We calculate the volume per atom and formation energy of 12 crystals of space group P-43m. We use SCAN and run the calculations in VASP. The table below shows the results. The column of mean atomic mass needs no calculation. The formula determines it.

| crystal | mean atomic mass (u) | volume per atom (Å³) | formation energy (eV/atom) |
|---|---|---|---|
| GaIn3Sb4 | 112.7 | 33.17 | -0.16 |
| In4Sb3P | 106.9 | 32.25 | -0.18 |
| In4SbAs3 | 100.7 | 29.84 | -0.27 |
| NbAg3Se4 | 91.6 | 28.97 | -0.45 |
| In4SbP3 | 84.2 | 27.63 | -0.25 |
| NbAu3Se4 | 125.0 | 26.51 | -0.39 |
| Al4As3P | 45.5 | 22.19 | -0.63 |
| Ga3InP4 | 56.0 | 21.42 | -0.40 |
| Ta4Ge3C | 119.2 | 20.75 | 0.70 |
| Sc4Au4Ge3Sn | 108.7 | 20.39 | -0.99 |
| Ge5C3 | 49.9 | 14.54 | 0.62 |
| GaB3P4 | 28.3 | 13.56 | -0.27 |

We find no clear link between the mean atomic mass and the formation energy in these crystals. Compare In4Sb3P with Sc4Au4Ge3Sn. The mean atomic mass is almost equal (106.9 u and 108.7 u). The formation energy is not (-0.18 eV/atom and -0.99 eV/atom).